Below are the surface energy and mean nearest-neighbour distance of 10 films with (10-11) faces. None of these numbers comes from experiment. They were all calculated in the unnamed code at the PBEsol level.

| crystal | crystal structure | film | surface energy (J/m²) | mean nearest-neighbour distance (Å) |
|---|---|---|---|---|
| Mo2O3(10-11) | R-3c | 9.7 Å | 2.38 | 1.987 |
| ZrB2(10-11) | P6/mmm | 12.9 Å | 3.18 | 2.021 |
| CaSnO3(10-11) | R-3 | 13.6 Å | 1.36 | 2.076 |
| AlGaFe3(10-11) | R-3m | 12.5 Å | 2.08 | 2.410 |
| Ta6Al7(10-11) | R-3m | 13.1 Å | 2.20 | 2.629 |
| Ir3W(10-11) | P6_3/mmc | 12.9 Å | 3.68 | 2.639 |
| AlAu4(10-11) | R-3m | 10.3 Å | 1.02 | 2.648 |
| SnSb2Te2S2(10-11) | R-3m | 10.6 Å | 0.27 | 2.703 |
| LiAg3(10-11) | P6_3/mmc | 10.1 Å | 1.00 | 2.729 |
| CaMg2Sb2(10-11) | P-3m1 | 10.6 Å | 0.80 | 2.850 |

The mean nearest-neighbour distance and the surface energy tend to move in opposite directions in this table. A crystal with a larger mean nearest-neighbour distance will most often have a lower surface energy. A few may break the pattern. Not every pair follows the trend. For Ir3W(10-11) the mean nearest-neighbour distance is 2.639 Å and the surface energy is 3.68 J/m². For CaSnO3(10-11) they are 2.076 Å and 1.36 J/m². So Ir3W(10-11) has the larger mean nearest-neighbour distance, but its surface energy is higher. Take Ir3W(10-11) and AlAu4(10-11). By mean nearest-neighbour distance they are almost twins, at 2.639 Å and 2.648 Å. By surface energy they differ clearly, at 3.68 J/m² and 1.02 J/m². Which crystal has the highest surface energy? It is Ir3W(10-11), at 3.68 J/m². The lowest belongs to SnSb2Te2S2(10-11), at 0.27 J/m².